### Table of lattice parameter a and density: crystals of the Cu3Au type

The lattice parameter a and density of 13 crystals of the Cu3Au type were computed in VASP at the PBE level and are listed here. Of the quantities shown, the mean atomic mass is the one set by the formula alone.

| crystal | a (Å) | mean atomic mass (u) | density (g/cm³) |
|---|---|---|---|
| BiSb3 | 4.85 | 143.56 | 8.3 |
| Dy3Hf | 4.74 | 166.50 | 10.4 |
| SiTe3 | 4.71 | 102.72 | 6.5 |
| ZnSb3 | 4.67 | 107.67 | 7.0 |
| Nb3Pb | 4.27 | 121.48 | 10.4 |
| Zr3H | 4.26 | 68.67 | 6.0 |
| AlAs3 | 4.24 | 62.94 | 5.5 |
| TaAs3 | 4.18 | 101.43 | 9.2 |
| Mo3Te | 4.09 | 103.86 | 10.1 |
| Ti3Al | 4.05 | 42.65 | 4.3 |
| ScPd3 | 4.01 | 91.05 | 9.4 |
| Fe3I | 3.93 | 73.61 | 8.1 |
| AlH3 | 2.88 | 7.50 | 2.1 |

The mean atomic mass barely differs between SiTe3 (102.72 u) and Mo3Te (103.86 u), while the density does: 6.5 g/cm³ against 10.1 g/cm³. The mean atomic mass and the density mostly rise together across the table. Compare ZnSb3 with ScPd3: the mean atomic mass is 107.67 u against 91.05 u, while the density is 7.0 g/cm³ against 9.4 g/cm³, so ZnSb3 has the lower density despite the higher mean atomic mass. Heavier atoms would raise the density of ZnSb3, but they take up more room: 25.53 Å³ per atom for ZnSb3, 16.09 Å³ for ScPd3. As density is mean atomic mass over volume per atom, the volume wins and ZnSb3 is less dense. Split by whether they contain aluminium, the crystals differ in mean density: 4.0 g/cm³ for those 3, 8.5 g/cm³ for the others.